**Band gaps of crystals of space group R3m**

For 8 crystals of space group R3m, the band gaps were calculated with PBEsol using GPAW with local orbitals. The values are given below. No calculation is needed for the mean atomic mass, which is fixed by the formula of each crystal.

```
crystal     band gap (eV)  mean atomic mass (u)
AsP                 0.000                 52.95
AlInSbAs            0.000                 84.62
AgBiTe2             0.304                143.01
HfFe2MoSb2          0.369                104.94
Cd2TeSe             0.189                107.85
Fe2BiPO6            0.000                 44.76
ZnSnO3              0.000                 46.42
GeTe                0.419                100.11
```

When only the 3 crystals that contain tellurium are considered, the mean band gap is 0.304 eV. The rest average 0.074 eV. On the whole, mean atomic mass increases along with band gap: where the band gap is larger, the mean atomic mass is usually higher too. A counterexample is given by GeTe and AgBiTe2. Although GeTe has the larger band gap (0.419 eV against 0.304 eV), a lower mean atomic mass is obtained for it (100.11 u against 143.01 u).